The table below lists the surface energy and mean nearest-neighbour distance of 7 films with (110) faces, all calculated with PET-OMat-S in UPET 0.3.1.

| crystal | crystal structure | film | surface energy (J/m²) | mean nearest-neighbour distance (Å) |
|---|---|---|---|---|
| GaAlAs2(110) | P4/mmm | 10.7 Å | 0.30 | 2.59 |
| TiN(110) | rock salt | 9.0 Å | 2.65 | 2.05 |
| Li3Cd(110) | Fm-3m | 11.6 Å | 0.55 | 2.81 |
| GaN(110) | zinc blende | 7.9 Å | 1.75 | 1.92 |
| Ti2CrN3(110) | I4/mmm | 4.2 Å | 1.06 | 2.03 |
| Zn2NiPt(110) | Pmmm | 6.4 Å | 1.28 | 2.55 |
| CePdBi(110) | half-Heusler | 12.1 Å | 0.73 | 2.90 |

On the whole, surface energy and mean nearest-neighbour distance move in opposite directions here. Where the surface energy is higher, the mean nearest-neighbour distance is usually smaller. CePdBi(110) and GaAlAs2(110) go against the trend. The surface energy is higher for CePdBi(110) (0.73 J/m² versus 0.30 J/m²), but the mean nearest-neighbour distance of CePdBi(110) (2.90 Å) is larger than that of GaAlAs2(110) (2.59 Å). The mean nearest-neighbour distance ranges from 1.92 Å for GaN(110) up to 2.90 Å for CePdBi(110).